Volume per atom and density across a set of crystals that contain aluminium

We calculated the volume per atom and density of 12 crystals that contain aluminium with PBE, using VASP 6.6.1. The results are shown in the table below. We should keep in mind that the mean atomic mass is not a calculated result. It is simply read off from the formula.

```
crystal,structure,mean atomic mass (u),volume per atom (Å³),density (g/cm³)
Al2Pt,P4/mbm,83.0,16.8,8.22
Ta2Al3,P6mm,88.6,23.8,6.17
Al3GaSb4,P3m1,79.7,30.1,4.40
AlB2Sb3,I4/mmm,69.0,27.5,4.17
Al5Ni,P-6m2,32.3,15.2,3.52
AlN,Fdd2,20.5,9.8,3.48
ScAl3N4,P1,22.7,11.5,3.29
ScAl7N8,P3m1,21.6,11.1,3.24
AlO,P4/nmm,21.5,13.0,2.75
Al4O,Cmmm,24.8,15.8,2.61
Al2N3,P-3m1,19.2,13.0,2.45
Al2H,Cmcm,18.3,13.6,2.24
```

The crystal with the largest volume per atom is Al3GaSb4 (30.1 Å³), and the one with the smallest volume per atom is AlN (9.8 Å³). There is a tendency in the table: where the mean atomic mass is higher, the volume per atom is usually larger as well. It is a tendency, not a strict law, so some crystals may not follow it.

ScAl7N8 does not follow this pattern. Its mean atomic mass of 21.6 u is higher than the 18.3 u of Al2H, yet its volume per atom, 11.1 Å³, is smaller than that of Al2H (13.6 Å³). Taking the mean volume per atom over the 4 crystals that contain nitrogen gives 11.3 Å³. For the remaining crystals, the mean is 19.5 Å³. With PBE, calculated volumes are usually a little larger than measured ones. The densities are therefore slightly too low.